Calculated with WC in Quantum ESPRESSO: Fermi velocity, density of states near the Fermi level and mean nearest-neighbour distance of 9 crystals that contain palladium. Mean atomic masses come from the formulas, not from the calculations.

```
crystal                mean Fermi velocity (×10⁵ m/s)  DOS within 0.2 eV of the Fermi level (states/eV per atom)  mean atomic mass (u)  mean nearest-neighbour distance (Å)
CoPdO2 (R-3m)                                   4.699                                                      0.181                  49.3                                 1.91
Ni2Pd (CdI2 type)                               2.557                                                      1.667                  74.6                                 2.48
CoNiPdRu (Pmmm)                                 2.521                                                      1.459                  81.3                                 2.55
MnPdSb (half-Heusler)                           7.678                                                      0.290                  94.4                                 2.66
PdTe2 (CdI2 type)                               6.752                                                      0.495                 120.5                                 2.72
Li2InPd (F-43m)                                 8.843                                                      0.371                  58.8                                 2.74
CuAgPdSb (F-43m)                                8.311                                                      0.286                  99.9                                 2.78
TaPd3 (Cu3Au type)                              2.090                                                      1.617                 125.1                                 2.78
InPd (CsCl type)                                9.812                                                      0.357                 110.6                                 2.82
```

2.82 Å for InPd is the largest mean nearest-neighbour distance listed. The smallest is 1.91 Å, for CoPdO2. The table shows a tendency: a larger mean nearest-neighbour distance goes mostly with a higher mean atomic mass.

The tendency does not always hold. For Li2InPd, the mean nearest-neighbour distance is larger than for CoNiPdRu (2.74 Å against 2.55 Å), and still its mean atomic mass is lower (58.8 u against 81.3 u). Also against the tendency: CuAgPdSb has a larger mean nearest-neighbour distance than PdTe2 (2.78 Å and 2.72 Å), while its mean atomic mass is lower (99.9 u and 120.5 u). Similar mean nearest-neighbour distance does not mean similar mean atomic mass. For PdTe2 and Li2InPd, the mean nearest-neighbour distance is 2.72 Å and 2.74 Å, the mean atomic mass 120.5 u and 58.8 u.